The following table gives calculated values for 10 crystals of two elements: the elastic constant C11, maximum zone-centre phonon frequency without LO shift and volume per atom, obtained with SevenNet-0 in SevenNet.

```
crystal	C11 (GPa)	max. phonon at Γ, no LO shift (cm⁻¹)	volume per atom (Å³)
IrO2 (rutile)	266.89	676	11.00
CoCu (WC type)	226.89	248	11.43
CoCu3 (Cu3Au type)	196.96	222	11.76
SnO2 (rutile)	206.81	699	12.60
Ni2Ru3 (P4/mmm)	332.05	249	12.77
CoRh2 (fluorite)	203.59	229	14.88
Li3Cu (Cu3Au type)	35.94	369	15.19
In2Co3 (P-3m1)	172.26	209	15.96
Mg2Au3 (P-3m1)	97.09	235	20.49
Sn6O (P-31m)	79.09	191	23.36
```

As a tendency, a higher elastic constant C11 goes with a smaller volume per atom. A few crystals may depart from it. An exception can be seen in Ni2Ru3 and CoCu. With an elastic constant C11 of 332.05 GPa against 226.89 GPa, Ni2Ru3 has the higher elastic constant C11, and still its volume per atom is larger: 12.77 Å³ against 11.43 Å³ for CoCu. Another case is Mg2Au3 against Li3Cu. With 97.09 GPa, Mg2Au3 has a higher elastic constant C11 than Li3Cu, which has 35.94 GPa. Even so, the volume per atom of Mg2Au3, 20.49 Å³, is larger than that of Li3Cu, 15.19 Å³. Of the crystals in the table, Ni2Ru3 has the highest elastic constant C11 (332.05 GPa) and Li3Cu has the lowest elastic constant C11 (35.94 GPa).